# Point defects in crystals that contain carbon: gap between filled and empty levels and maximum shift of a host atom

We begin with a table of 9 point defects in crystals that contain carbon and their gap between filled and empty levels and maximum shift of a host atom. The values come from calculations with GFN1-xTB, carried out in tblite 0.8.0.

```
crystal  crystal structure                                                                      defect  gap between filled and empty levels (eV)  max. shift of a host atom (Å)
Si2GeC3               P3m1                         C vacancy (next to 3 Ge and 1 Si), cell of 23 atoms                                      0.00                           0.07
C                  diamond                                                 C vacancy, cell of 53 atoms                                      0.00                           0.08
ZrSi5C6                 R3                                   C vacancy (site 4 of 4), cell of 23 atoms                                      0.00                           0.16
Si5PbC6               P3m1                                           Cu interstitial, cell of 37 atoms                                      0.00                           0.25
Si5SnC6                 Cm                            C-on-Si antisite (site 5 of 5), cell of 24 atoms                                      1.38                           0.28
Si4SnC5                R3m                            C-on-Si antisite (site 3 of 4), cell of 40 atoms                                      1.68                           0.30
GeC                      –                                   C-on-Ge antisite, sheet, cell of 32 atoms                                      1.71                           0.40
SiC                 P6_3mc  O interstitial, +4.5% biaxial strain in the (0001) plane, cell of 33 atoms                                      2.03                           0.50
Si4PbC5                I-4                                           Si interstitial, cell of 31 atoms                                      0.42                           1.06
```

If we compare the maximum shift of a host atom with the gap between filled and empty levels, we see a general tendency for a larger maximum shift of a host atom to come with a larger gap between filled and empty levels. The tendency is not without exceptions. Compare the Si interstitial in Si4PbC5 with the C-on-Si antisite in Si4SnC5: the maximum shift of a host atom of the Si interstitial in Si4PbC5, 1.06 Å, is larger than the 0.30 Å of the C-on-Si antisite in Si4SnC5, and yet the gap between filled and empty levels of the Si interstitial in Si4PbC5, 0.42 eV, is smaller than that of the C-on-Si antisite in Si4SnC5, 1.68 eV.